# Calculated volume per atom and density of crystals of space group P4mm

Calculated volume per atom and density are given below for 16 crystals of space group P4mm. All values were obtained with PBEsol using the unnamed plane-wave code.

| crystal | volume per atom (Å³) | density (g/cm³) |
|---|---|---|
| BaSi3 | 21.50 | 4.3 |
| VPbO3 | 13.54 | 7.5 |
| CoBiO3 | 11.19 | 9.4 |
| CoW3 | 14.36 | 17.6 |
| Sc3Al | 20.93 | 3.2 |
| MgO | 9.36 | 3.6 |
| NaCl | 20.49 | 2.4 |
| PbTiO3 | 12.70 | 7.9 |
| PbS | 22.92 | 8.7 |
| Ni3Si | 10.37 | 8.2 |
| Ni3Ge | 10.95 | 9.4 |
| AlCu3 | 11.98 | 7.5 |
| LaWN3 | 12.80 | 9.5 |
| LaPt3Si | 18.29 | 13.7 |
| Al3Cu | 14.74 | 4.1 |
| Ti5Al11 | 15.54 | 3.6 |

The density is highest for CoW3, at 17.6 g/cm³, and lowest for NaCl, at 2.4 g/cm³. No clear trend links the volume per atom to the density among these crystals. To obtain the density, divide the mean atomic mass by the volume per atom. If these are in u and Å³, multiply by 1.6605 to express it in g/cm³. Crystals that contain aluminium, of which there are 4, have a mean density of 4.6 g/cm³. The rest average 8.5 g/cm³.